Using SIESTA 5.4.2 with PBEsol, the maximum atomic spin moment and maximum gap near the Fermi level of 9 point defects in crystals that contain oxygen were calculated, and they are listed in the following table.

```
crystal,crystal structure,defect,max. spin moment of an atom (μB),max. gap near the Fermi level (eV)
SiO2,P2_12_12_1,"Ga-doped, cell of 24 atoms",0.147,5.332
ZrHf3O8,P-4m2,8.33% Bi,0.168,3.091
ZnSiO3,Ibam,25% In,0.245,2.578
LaTaO4,Cmc2_1,"Sn-doped, cell of 24 atoms",0.525,3.057
ScInCdO4,R3m,"N-doped, cell of 28 atoms",0.622,0.688
Li3CrO4,Pmn2_1,"Li vacancy (site 2 of 2), cell of 31 atoms",0.692,2.725
HfO2,Pca2_1,25% Nb,0.707,2.940
LiScBi2O7,C2,7.14% N,1.054,0.412
NiO,R-3m,"S-doped, cell of 28 atoms",1.264,0.442
```

The maximum atomic spin moment of S-doped NiO, 1.264 μB, is the largest value in the table, and that of Ga-doped SiO2, 0.147 μB, is the smallest. Crystals with a larger maximum atomic spin moment mostly have a smaller maximum gap near the Fermi level. The tendency does not hold for HfO2 with 25% Nb and ZnSiO3 with 25% In. Although the maximum atomic spin moment of HfO2 with 25% Nb is larger (0.707 μB against 0.245 μB), its maximum gap near the Fermi level is larger (2.940 eV against 2.578 eV).